Calculated band gaps for crystals of three elements

The table lists the band gaps of 8 crystals of three elements, calculated with G0W0@PBE in ABINIT 10.8.3. The calculations were carried out on structures relaxed with LDA. The mean atomic mass in the table was obtained directly from the formula and not from the calculations.

```
crystal,structure,band gap (eV),mean atomic mass (u)
CsCaH3,cubic perovskite,5.34,35.20
CaSnO3,R3m,3.57,41.36
Na3ICl2,P-6m2,4.63,44.46
K3ICl2,P-6m2,5.66,52.52
BaCa2As2,P-3m1,2.17,73.47
LiMgBi,half-Heusler,1.41,80.08
In3AsP2,P3m1,0.84,80.22
BaCa2Sb2,P-3m1,1.83,92.20
```

In general, a higher mean atomic mass went together with a smaller band gap, although not in every case. Against this tendency, the mean atomic mass of K3ICl2 (52.52 u) exceeded that of CaSnO3 (41.36 u), while the band gap of K3ICl2, at 5.66 eV, was larger than that of CaSnO3, at 3.57 eV.